This table gathers 9 films that contain oxygen and gives the band gap and mean nearest-neighbour distance of each, as r2SCAN predicts them in the unnamed code.

```
crystal          crystal structure    film  band gap (eV)  mean nearest-neighbour distance (Å)
SrTiO3(100)                 I4/mcm  11.1 Å           2.92                                 1.99
GeO2(100)                   rutile  11.1 Å           2.90                                 1.85
Zn2SiO4(010)                  Pbam  14.0 Å           2.60                                 1.83
MgGaInO4(11-20)                R3m   8.4 Å           2.33                                 1.95
Ba2FeBiO6(110)               Fm-3m   8.7 Å           0.99                                 2.09
Na2LiRh3O6(010)               C2/m   9.4 Å           0.18                                 2.05
CaRuO3(100)                   Pnma  11.1 Å           0.00                                 2.02
Ba2LuCu3O6(101)             P4/mmm  10.9 Å           0.00                                 2.03
Ba6NO3F2(010)                 C2/m   5.9 Å           0.00                                 2.58
```

No crystal here has a mean nearest-neighbour distance above that of Ba6NO3F2(010), 2.58 Å, and none falls below that of Zn2SiO4(010), 1.83 Å. Where the band gap is larger, the mean nearest-neighbour distance tends to be smaller. With a band gap of 0.99 eV, Ba2FeBiO6(110) outranks CaRuO3(100) at 0.00 eV. Its mean nearest-neighbour distance, however, comes out larger: 2.09 Å for Ba2FeBiO6(110) against 2.02 Å for CaRuO3(100).